Band gap and mean nearest-neighbour distance of crystals that contain oxygen

This table covers 16 crystals that contain oxygen. Their band gap and mean nearest-neighbour distance were calculated in VASP at the PBEsol level.

| crystal | band gap (eV) | mean nearest-neighbour distance (Å) |
|---|---|---|
| Na2AlCoO4 (C2/m) | 1.08 | 2.020 |
| GePbH2O4 (I-42d) | 3.82 | 1.456 |
| RbNb4O5F (P4/mmm) | 0.00 | 2.166 |
| Li7InO4 (Pmmm) | 0.00 | 1.902 |
| LuYTa2O8 (P2) | 3.98 | 1.972 |
| Rb3NbO8 (I-42m) | 2.83 | 1.860 |
| MgPtO2 (R-3m) | 0.00 | 1.946 |
| Tl3Cu5O4 (C2) | 0.82 | 1.998 |
| Na2TiCrO6 (P4/mmm) | 0.00 | 1.995 |
| Al5InAg6O12 (P-31m) | 1.35 | 1.976 |
| Mg2GeSe2O2 (Cm) | 0.63 | 2.001 |
| GeCO4 (P2_1) | 3.50 | 1.513 |
| LaYO3 (P2_1/m) | 3.94 | 2.273 |
| ZnNi3O4 (Pm-3m) | 0.00 | 2.076 |
| YGaO3 (I4/mcm) | 3.47 | 2.014 |
| Li4TeO5 (P-1) | 2.87 | 1.975 |

Within this set, mean nearest-neighbour distance and band gap appear unrelated. With almost equal mean nearest-neighbour distances, 1.972 Å for LuYTa2O8 and 1.946 Å for MgPtO2, the two still differ clearly in band gap: 3.98 eV against 0.00 eV.